The table below lists the work function, surface energy, density of states near the Fermi level and mean nearest-neighbour distance of 8 films that contain niobium, all calculated with PBE in the unnamed code.

| crystal | crystal structure | film | work function (eV) | surface energy (J/m²) | DOS within 0.2 eV of the Fermi level (states/eV per atom) | mean nearest-neighbour distance (Å) |
|---|---|---|---|---|---|---|
| HfNbO4(001) | I4_1/a | 10.4 Å | 3.724 | 0.86 | 0.582 | 1.9927 |
| SrNb2PbO6(100) | I-42m | 11.5 Å | 3.089 | 0.90 | 0.360 | 2.0873 |
| TiNbO4(010) | Cmmm | 3.4 Å | 5.223 | 0.93 | 0.499 | 1.9525 |
| NbAl5(10-10) | P6_322 | 8.7 Å | 3.917 | 1.70 | 0.541 | 2.7308 |
| NbN(10-10) | NiAs type | 7.8 Å | 3.622 | 2.15 | 0.469 | 2.1570 |
| NbC(10-10) | NiAs type | 8.1 Å | 3.540 | 2.48 | 0.487 | 2.1841 |
| NbReSi(10-10) | P-62m | 6.0 Å | 4.437 | 2.70 | 1.015 | 2.5315 |
| Nb2CN(100) | Imm2 | 4.5 Å | 3.896 | 2.70 | 0.752 | 2.1024 |

Here density of states near the Fermi level and work function go hand in hand. Where the density of states near the Fermi level is higher, the work function is usually larger too. The trend does not hold for Nb2CN(100) and TiNbO4(010). With 0.752 states/eV per atom against 0.499 states/eV per atom, Nb2CN(100) is the one whose density of states near the Fermi level is higher, but its work function is smaller (3.896 eV against 5.223 eV). No crystal in the table exceeds the work function of TiNbO4(010), at 5.223 eV, and none falls below that of SrNb2PbO6(100), at 3.089 eV.